# Computed Debye temperature, formation energy and Young's modulus for a set of crystals of two elements

Each row of the table corresponds to one of 8 crystals of two elements and gives its Debye temperature, formation energy and Young's modulus. The values were calculated with PET-OMAD-S using UPET 0.3.1.

<table>
<tr><th>crystal</th><th>structure</th><th>elastic Debye temperature (K)</th><th>formation energy (eV/atom)</th><th>Young's modulus (GPa)</th></tr>
<tr><td>Ag2Bi</td><td>R-3m</td><td>161.08</td><td>0.174</td><td>54</td></tr>
<tr><td>ZrNb2</td><td>Fmmm</td><td>200.39</td><td>0.062</td><td>57</td></tr>
<tr><td>Si5Sn3</td><td>C2/c</td><td>314.57</td><td>0.103</td><td>82</td></tr>
<tr><td>Ge9Sn</td><td>Cm</td><td>290.90</td><td>0.018</td><td>87</td></tr>
<tr><td>IrSn2</td><td>fluorite</td><td>213.43</td><td>−0.314</td><td>95</td></tr>
<tr><td>TiZn3</td><td>Cu3Au type</td><td>359.41</td><td>−0.220</td><td>125</td></tr>
<tr><td>PtAs2</td><td>Pa-3</td><td>340.34</td><td>−0.522</td><td>196</td></tr>
<tr><td>NbMo2</td><td>Fmmm</td><td>367.41</td><td>−0.048</td><td>203</td></tr>
</table>

The formation energies and Young's moduli in the table broadly move in opposite directions, so that a crystal with a higher formation energy usually has a lower Young's modulus. One departure from this trend is NbMo2: its formation energy of −0.048 eV/atom is higher than that of IrSn2 (−0.314 eV/atom), yet its Young's modulus, 203 GPa, is higher than the 95 GPa of IrSn2. Of all entries, Ag2Bi has the highest formation energy, at 0.174 eV/atom, while PtAs2 has the lowest formation energy, at −0.522 eV/atom.